## Minimum optical phonon frequency, bulk modulus and shear modulus of crystals that contain germanium

For each of 15 crystals that contain germanium, minimum optical phonon frequency, bulk modulus and shear modulus are given. These were obtained with rev-vdW-DF2, run in VASP.

| crystal | structure | min. optical phonon at Γ (cm⁻¹) | bulk modulus (GPa) | shear modulus (GPa) |
|---|---|---|---|---|
| GeSe2 | CdI2 type | 107.0 | 35 | 16 |
| La2GeCl2 | R-3m | 77.0 | 27 | 16 |
| La2GeBr2 | R-3m | 65.8 | 25 | 14 |
| GeSnTeS | R3m | 65.0 | 38 | 25 |
| Ge3Te2Se | P3m1 | 60.4 | 38 | 27 |
| HgGeSe | P3m1 | 55.2 | 19 | 7 |
| GePbO2 | P4mm | 47.4 | 42 | 20 |
| GeSnS2 | Pmc2_1 | 41.0 | 33 | 23 |
| GeS | Pnma | 39.8 | 32 | 23 |
| Ge2SeS | Pmn2_1 | 35.2 | 29 | 20 |
| Ge2O3 | Cmcm | -45.3 | 62 | 50 |
| Ge2SeS | R-3m | -100.2 | 63 | 47 |
| Ge2TeSe | P4/mmm | -112.2 | 54 | 42 |
| Ge2SeS | P4/mmm | -126.3 | 63 | 48 |
| GePbC2 | P-6m2 | -275.4 | 60 | 33 |

GeSe2 has the highest minimum optical phonon frequency in the table, at 107.0 cm⁻¹. GePbC2 has the lowest, at -275.4 cm⁻¹. A higher minimum optical phonon frequency mostly goes with a lower shear modulus here. The trend is not followed by Ge3Te2Se and Ge2SeS (Pmn2_1). The minimum optical phonon frequency of Ge3Te2Se is higher (60.4 cm⁻¹, against 35.2 cm⁻¹ for Ge2SeS (Pmn2_1)), while the shear modulus of Ge3Te2Se, at 27 GPa, is higher than the 20 GPa of Ge2SeS (Pmn2_1).

Imaginary phonon frequencies are entered as negative numbers. Where one appears, the structure is not stable in this form.